Below are calculated values of the ionisation energy, electron affinity and band gap for 10 films that contain scandium. The method throughout was LDA, run in CP2K. The crystal structures had been relaxed beforehand with PBEsol.

```
crystal	crystal structure	film	ionisation energy (eV)	electron affinity (eV)	band gap (eV)
YScN2(110)	P4/mmm	4.7 Å	3.17	2.9	0.24
ScN(110)	rock salt	6.3 Å	3.80	3.0	0.82
Sc2GaN3(001)	I4/mmm	13.2 Å	3.87	3.7	0.17
Y2Sc2InN5(010)	Immm	4.7 Å	3.95	3.0	0.97
YScIn2N4(11-20)	R-3m	6.7 Å	4.39	4.1	0.28
Sc2SnO5(001)	Cmcm	5.2 Å	5.08	2.2	2.85
ScAlIn2As4(11-20)	P3m1	10.6 Å	5.10	4.0	1.11
ScInO3(100)	C2/m	23.0 Å	6.52	4.5	1.99
ScAlO3(100)	C2/m	18.5 Å	6.78	2.7	4.06
ScGaO3(100)	C2/m	12.5 Å	6.87	3.4	3.44
```

There is a general tendency in the table for a larger band gap to go with a higher ionisation energy, although it does not hold for every pair. YScN2(110) goes against this: its band gap is larger than that of Sc2GaN3(001) (0.24 eV against 0.17 eV), yet its ionisation energy is lower (3.17 eV against 3.87 eV). Of the crystals listed, ScAlO3(100) has the largest band gap, at 4.06 eV, whilst Sc2GaN3(001) has the smallest, at 0.17 eV.